# Results for crystals of three elements: density, formation energy and mean nearest-neighbour distance

I've put the density, formation energy and mean nearest-neighbour distance of 11 crystals of three elements into the table below. The figures come from PET-OMAD-S calculations run in UPET. Just to be clear, the mean atomic masses are not computed results but are simply derived from the formulae.

\begin{tabular}{lrrrrr}
\hline
crystal & structure & density (g/cm³) & formation energy (eV/atom) & mean nearest-neighbour distance (Å) & mean atomic mass (u) \\
\hline
Hf4ZnSi & I422 & 12.055 & -0.47 & 2.7205 & 135 \\
Sn3Te2Se & I4/mmm & 6.483 & -0.33 & 3.0272 & 115 \\
GaInSb2 & F-43m & 5.627 & -0.08 & 2.7054 & 107 \\
Ru2SiGe & P-3m1 & 9.755 & -0.51 & 2.5093 & 76 \\
Na3I2Br & P4/mmm & 3.772 & -1.33 & 3.3586 & 67 \\
Ga4As3P & R3m & 5.037 & -0.33 & 2.4118 & 67 \\
Al2Ga3As5 & Cm & 4.643 & -0.36 & 2.4545 & 64 \\
GaIn5N6 & Cm & 6.806 & -0.09 & 2.0853 & 61 \\
Al2CuPd & P-3m1 & 5.906 & -0.31 & 2.5048 & 56 \\
Si3Ge4C & P3m1 & 4.260 & 0.30 & 2.2395 & 48 \\
GaAlN2 & Ima2 & 4.735 & -1.04 & 1.9060 & 31 \\
\hline
\end{tabular}

- Na3I2Br has the largest mean nearest-neighbour distance in the table, at 3.3586 Å, and GaAlN2 the smallest, at 1.9060 Å.
- Broadly, the larger the mean nearest-neighbour distance, the higher the mean atomic mass, though the rule is not strict.
- There are exceptions, such as Na3I2Br compared with GaInSb2. The mean nearest-neighbour distance is larger for Na3I2Br, at 3.3586 Å rather than 2.7054 Å, and yet the mean atomic mass is lower, at 67 u rather than 107 u.